Below are calculated values of the maximum gap near the Fermi level and maximum shift of a host atom for 9 point defects in crystals that contain molybdenum, obtained with PBE+D3(BJ) in GPAW 26.7.0.

```
crystal     crystal structure                                             defect  max. gap near the Fermi level (eV)  max. shift of a host atom (Å)
WMoS4                   P-6m2                 W-on-Mo antisite, cell of 24 atoms                                0.79                            0.0
WMoSeS3                  P3m1                  Li interstitial, cell of 25 atoms                                0.77                            0.1
WMoSe4                  P-6m2                 Mo-on-W antisite, cell of 24 atoms                                0.77                            0.0
W3MoTe2Se6                 Pm  Te-on-Se antisite (site 4 of 6), cell of 24 atoms                                0.71                            0.0
WMo3Se3S5                P3m1   W-on-Mo antisite (site 3 of 3), cell of 36 atoms                                0.59                            0.0
Mo4Se7S                    Pm  Se-on-Mo antisite (site 1 of 4), cell of 24 atoms                                0.45                            0.2
W3MoSe2S6                P3m1                  Li interstitial, cell of 37 atoms                                0.45                            0.1
WMo3S8                   Pmm2   S-on-Mo antisite (site 3 of 3), cell of 24 atoms                                0.31                            0.1
W2Mo2TeSe7               P3m1                  Te interstitial, cell of 37 atoms                                0.21                            1.8
```

The maximum shift of a host atom tends to run against the maximum gap near the Fermi level, being smaller for most crystals whose maximum gap near the Fermi level is larger. The Li interstitial in WMoSeS3 and the W-on-Mo antisite in WMo3Se3S5 go against this tendency: with a maximum gap near the Fermi level of 0.77 eV, the Li interstitial in WMoSeS3 exceeds the W-on-Mo antisite in WMo3Se3S5 (0.59 eV) in this respect, yet its maximum shift of a host atom, 0.1 Å, is larger than that of the W-on-Mo antisite in WMo3Se3S5, 0.0 Å. The W-on-Mo antisite in WMoS4 stands out with the largest maximum gap near the Fermi level, 0.79 eV, whereas the smallest value, 0.21 eV, is found for the Te interstitial in W2Mo2TeSe7.